The densities of states near the Fermi level given below for 9 crystals that contain phosphorus were obtained from PBEsol calculations performed with SIESTA 5.4.2. The structures employed here were taken from earlier relaxations performed with PBE. The mean atomic mass listed in the table is not a calculated quantity but follows directly from the chemical formula.

| crystal | DOS within 0.2 eV of the Fermi level (states/eV per atom) | mean atomic mass (u) |
|---|---|---|
| TaNb3P3C (R3m) | 0.543 | 71 |
| GaInSbP (R3m) | 0.149 | 84 |
| Ru2AsP (Pmc2_1) | 0.541 | 77 |
| BaPd2SbP (P4mm) | 0.343 | 101 |
| CaMgTi2P4 (P4/mmm) | 0.333 | 36 |
| Hf3P2S3 (P-62m) | 0.154 | 87 |
| YP (rock salt) | 0.114 | 60 |
| ZnGaHgP2 (P2/m) | 0.352 | 80 |
| ScAl2P3 (P-6m2) | 0.191 | 32 |

The density of states near the Fermi level and the mean atomic mass do not appear to be correlated in any obvious way for these crystals.

It should be borne in mind that these calculations give no indication of whether every crystal listed can be synthesised. Some are known only as hypothetical structures.